Each row is one of 11 films with (100) faces that contain oxygen. The columns give electron affinity, ionisation energy and band gap. Every value was calculated with PBE0@PBE, using GPAW. The structures were relaxed beforehand with PBEsol.

```
crystal          crystal structure    film  electron affinity (eV)  ionisation energy (eV)  band gap (eV)
ZrO2(100)                 P4_2/nmc   3.6 Å                   1.527                     7.7            6.1
Sr2MgB2O6(100)                C2/m   7.9 Å                   0.623                     6.2            5.5
GeO2(100)                 P4_12_12   7.5 Å                   3.964                     9.3            5.4
AlNO4(100)                    P2_1   7.8 Å                   4.826                     9.8            5.0
SrCaO4(100)                   I422   4.9 Å                   0.747                     5.8            5.0
LaSbO4(100)                   Pbcn   8.1 Å                   3.426                     8.4            4.9
Li3Al2GaO6(100)               C2/m   8.7 Å                   1.878                     6.8            4.9
AlInO3(100)                   C2/m  12.6 Å                   3.388                     8.2            4.8
Ga2O3(100)                    C2/m  17.9 Å                   4.043                     8.8            4.7
SnO2(100)                   rutile  11.9 Å                   6.011                     9.7            3.7
SiGeO4(100)                 Pmn2_1   7.0 Å                   5.084                     8.7            3.6
```

Sorting by electron affinity roughly reverses the order by band gap. The crystals with a larger electron affinity mostly show a smaller band gap. Compare AlNO4(100) with AlInO3(100). The electron affinity of AlNO4(100) is larger, at 4.826 eV against 3.388 eV. The band gap of AlNO4(100) is larger, at 5.0 eV against 4.8 eV. This breaks the trend. For band gap, ZrO2(100) leads with 6.1 eV. SiGeO4(100) comes last with 3.6 eV.